### Crystals of three elements: Grüneisen parameter and maximum zone-centre phonon frequency without LO shift

The data cover 12 crystals of three elements. For each one the table gives the Grüneisen parameter and maximum zone-centre phonon frequency without LO shift. We calculated them with PBEsol, using VASP.

| crystal | Grüneisen parameter at 300 K | max. phonon at Γ, no LO shift (cm⁻¹) |
|---|---|---|
| Al3P2N (P3m1) | 0.9 | 667.0 |
| HfTi2C3 (I4/mmm) | 1.6 | 676.8 |
| CaTiO3 (R-3) | 1.1 | 690.6 |
| Ga2InAs3 (Imm2) | 0.7 | 258.2 |
| HgCdTe2 (R3m) | 0.6 | 143.6 |
| CdPb2Te3 (P-3m1) | 2.2 | 118.9 |
| CdGeAs2 (I-42d) | 0.6 | 258.2 |
| Al3BAs4 (R3m) | 0.7 | 625.5 |
| AgInTe2 (R-3m) | 2.2 | 129.2 |
| Hg2TeSe (R3m) | 0.5 | 160.4 |
| Ga2SbP (I-42d) | 0.7 | 352.9 |
| Ca2NCl (R-3m) | 1.5 | 431.2 |

The Grüneisen parameter does not follow the maximum zone-centre phonon frequency without LO shift in any clear way in these data. The 3 crystals that contain arsenic have a mean Grüneisen parameter of 0.7. The others have a mean of 1.3. Compare Al3P2N (maximum zone-centre phonon frequency without LO shift 667.0 cm⁻¹, Grüneisen parameter 0.9) with HfTi2C3 (maximum zone-centre phonon frequency without LO shift 676.8 cm⁻¹, Grüneisen parameter 1.6). The maximum zone-centre phonon frequency without LO shift is close, the Grüneisen parameter is clearly different.